**Longitudinal speed of sound, volume per atom, bulk modulus and Young's modulus across crystals of three elements**

Calculated values of the longitudinal speed of sound, volume per atom, bulk modulus and Young's modulus are reported here for 15 crystals of three elements. All calculations used PBEsol as implemented in Quantum ESPRESSO.

| crystal | structure | longitudinal speed of sound (km/s) | volume per atom (Å³) | bulk modulus (GPa) | Young's modulus (GPa) |
|---|---|---|---|---|---|
| Na2IBr | P4/mmm | 3.0 | 29.75 | 19 | 26 |
| SnSiO4 | I-4 | 3.3 | 17.74 | 20 | 31 |
| ScPb3S4 | Pm-3m | 3.9 | 23.76 | 66 | 73 |
| ScInPd2 | Heusler | 4.6 | 16.97 | 138 | 116 |
| Zn3BeSe4 | P-43m | 4.7 | 20.85 | 69 | 86 |
| VOsSb | half-Heusler | 4.9 | 18.15 | 193 | 147 |
| Al4RhIr3 | Im-3m | 5.6 | 13.31 | 238 | 297 |
| CaZn2P2 | P-3m1 | 5.8 | 18.41 | 76 | 120 |
| LiAl2Pd | Heusler | 6.2 | 13.81 | 114 | 155 |
| Ca3SiN | Pm-3m | 6.8 | 21.33 | 62 | 103 |
| TaAlC2 | R-3m | 7.0 | 10.32 | 261 | 376 |
| Al3Co2Rh | P-3m1 | 7.1 | 11.92 | 200 | 290 |
| Al4AsP3 | Amm2 | 7.2 | 21.02 | 83 | 113 |
| B5As2P3 | R3m | 9.4 | 12.38 | 157 | 336 |
| Al4InN5 | R-3m | 9.5 | 9.13 | 241 | 428 |

As a rule, though not without exception, the crystals with a higher Young's modulus also show a higher longitudinal speed of sound. Al4RhIr3 and Al4AsP3 run against this tendency. The Young's modulus of Al4RhIr3 is higher (297 GPa against 113 GPa), yet its longitudinal speed of sound is lower (5.6 km/s against 7.2 km/s). Of all entries, the longitudinal speed of sound is highest for Al4InN5, at 9.5 km/s, and lowest for Na2IBr, at 3.0 km/s.